Band gap, static permittivity and refractive index of crystals of three elements: calculated values

I calculated the band gap, static permittivity and refractive index of 6 crystals of three elements with PBEsol, using VASP, and the values are collected below.

```
crystal  structure  band gap (eV)  static relative permittivity  long-wavelength refractive index
RbAlF4      P4/mbm          7.070                             7                              1.45
K4BrCl3      Im-3m          4.622                             9                              1.66
LiLuO2    I4_1/amd          3.929                            19                              1.94
PbTiO3         R3m          2.104                           219                              2.76
Li7VO6          R3          1.837                            26                              2.15
TiGeO4     P-42_1m          1.444                           142                              2.49
```

As a tendency, the crystals whose refractive index is higher have a smaller band gap. PbTiO3 and Li7VO6 go against this. PbTiO3 has the higher refractive index of the two (2.76 against 2.15), but its band gap of 2.104 eV is larger than the 1.837 eV of Li7VO6. Of all entries, RbAlF4 shows the largest band gap, at 7.070 eV, while the smallest band gap belongs to TiGeO4, at 1.444 eV.